This table gives calculated values of the mean nearest-neighbour distance and surface energy for 15 films that contain tin. The calculations were carried out with MACE-MPA-0 in MACE 0.3.16.

| crystal | crystal structure | film | mean nearest-neighbour distance (Å) | surface energy (J/m²) |
|---|---|---|---|---|
| Li2SnN2(11-20) | P-3m1 | 4.9 Å | 2.08 | 1.37 |
| InSn(10-10) | NiAs type | 8.0 Å | 3.06 | 0.28 |
| CuAu3Sn4(100) | C2/m | 16.5 Å | 2.73 | 0.69 |
| InPtSn(010) | Pmmn | 9.1 Å | 2.76 | 0.70 |
| TaSnS2(11-20) | P6_3/mmc | 8.2 Å | 2.52 | 1.00 |
| InSn2(100) | P2_1 | 8.9 Å | 3.12 | 0.32 |
| Ni3Sn2(100) | Pnma | 14.1 Å | 2.55 | 1.31 |
| MgSn(100) | Pmmn | 7.1 Å | 2.91 | 0.44 |
| Sn5Sb(010) | Cm | 9.1 Å | 3.01 | 0.35 |
| MnNi2Sn(110) | Heusler | 4.3 Å | 2.54 | 1.20 |
| CuAuSn(001) | I4/mmm | 6.5 Å | 2.78 | 0.50 |
| AuSn4(001) | Ccce | 6.6 Å | 2.77 | 0.37 |
| GeSnN2(010) | Ima2 | 11.5 Å | 1.95 | 0.72 |
| CoSn2(101) | I4/mcm | 10.2 Å | 2.63 | 0.78 |
| CdSnTe3(11-20) | R3m | 6.6 Å | 2.83 | 0.19 |

The highest surface energy in the table belongs to Li2SnN2(11-20) (1.37 J/m²), while CdSnTe3(11-20) has the lowest (0.19 J/m²). Crystals with a higher surface energy tend to have a smaller mean nearest-neighbour distance, although the relation is not strict. Not every pair follows this rule. With 1.31 J/m² against 0.72 J/m², Ni3Sn2(100) has a higher surface energy than GeSnN2(010), but its mean nearest-neighbour distance is larger: 2.55 Å compared with 1.95 Å. InSn2(100) also departs from the tendency. Its surface energy of 0.32 J/m² is higher than the 0.19 J/m² of CdSnTe3(11-20), yet its mean nearest-neighbour distance, 3.12 Å, is larger than that of CdSnTe3(11-20), which is 2.83 Å.